## Calculated minimum direct gaps of crystals that contain silicon

We calculated the minimum direct gaps of 19 crystals that contain silicon with PBEsol in VASP. The results are collected in the table. Structural relaxation was done separately, with LDA, before these calculations. The mean atomic mass is not a calculated result but follows directly from the formula.

```
crystal        structure  mean atomic mass (u)  minimum direct gap (eV)
SiGe2SnO8           C2/m                    35                      2.2
MgSiO3               R-3                    20                      6.5
SiGe3                R3m                    61                      0.4
Si2GeN4           P2_1/m                    26                      4.0
Si3GeO8               C2                    24                      4.9
TiSi3O8              R3m                    22                      4.5
ZrHfIn4Si2O14         Cm                    46                      2.9
Si3Ge               C2/m                    39                      0.8
MgIn2SiO6           I4/m                    38                      0.9
Si3SnO8              R3m                    28                      3.3
SiC                 R-3m                    20                      1.7
Ba3Si2          P4_32_12                    94                      0.5
SiO2            P4_12_12                    20                      5.6
SiC                  R3m                    20                      2.8
SiSn3C4            P-43m                    54                      1.8
SiGe                  Cm                    50                      0.3
Si2Ge3Sn            Imm2                    65                      0.5
HfSi3O8              R3m                    33                      4.7
SiGeO4            Pmn2_1                    27                      3.3
```

- Of the crystals listed, MgSiO3 has the largest minimum direct gap (6.5 eV) and SiGe the smallest (0.3 eV).
- The mean atomic mass and the minimum direct gap tend to run in opposite directions: a higher mean atomic mass usually comes with a smaller minimum direct gap.
- The tendency fails for HfSi3O8 and SiC (R-3m). Although HfSi3O8 has the higher mean atomic mass, 33 u against 20 u, its minimum direct gap of 4.7 eV is larger than the 1.7 eV of SiC (R-3m).
- SiC (R3m) and Si2GeN4 form another exception. Although Si2GeN4 has the higher mean atomic mass of the two, at 26 u compared with 20 u, its minimum direct gap of 4.0 eV is larger than the 2.8 eV of SiC (R3m).